Nickel-doped crystals that contain tungsten: density of states near the Fermi level, change in volume per atom and distance to the site's neighbours

The following table gives calculated values of density of states near the Fermi level, change in volume per atom and distance to the site's neighbours for 7 nickel-doped crystals that contain tungsten. All calculations used r2SCAN and were run in the unnamed code.

```
crystal,crystal structure,defect,DOS within 0.4 eV of the Fermi level (states/eV per atom),change in volume (%),mean distance to neighbours (Å)
WSi2,I4/mmm,"Ni-doped, cell of 27 atoms",0.15,-0.55,2.5914
W2MoSi6,C2/m,"Ni-doped, cell of 45 atoms",0.26,-0.09,2.5787
W4Si7Ge,Amm2,"Ni-doped, cell of 36 atoms",0.28,-0.12,2.5994
VWN2,Imm2,"Ni-doped, cell of 32 atoms",0.39,0.19,2.2271
WN,WC type,"Ni-doped, cell of 36 atoms",0.43,-0.46,2.2757
W,bcc,"Ni-doped, cell of 32 atoms",0.48,-0.80,2.7292
Ir3W,P6_3/mmc,"Ni-doped, cell of 24 atoms",0.57,-0.84,2.7092
```

The change in volume per atom ranges from -0.84 % for Ni-doped Ir3W to 0.19 % for Ni-doped VWN2. Crystals with a larger distance to the site's neighbours tend to have a smaller change in volume per atom. Compare Ni-doped W2MoSi6 and Ni-doped WN: the distance to the site's neighbours is 2.5787 Å for Ni-doped W2MoSi6 and 2.2757 Å for Ni-doped WN, so Ni-doped W2MoSi6 has the larger distance to the site's neighbours. Its change in volume per atom, however, is larger: -0.09 % against -0.46 %. The distance to the site's neighbours hardly separates Ni-doped WSi2 (2.5914 Å) from Ni-doped W4Si7Ge (2.5994 Å). The change in volume per atom does: -0.55 % against -0.12 %.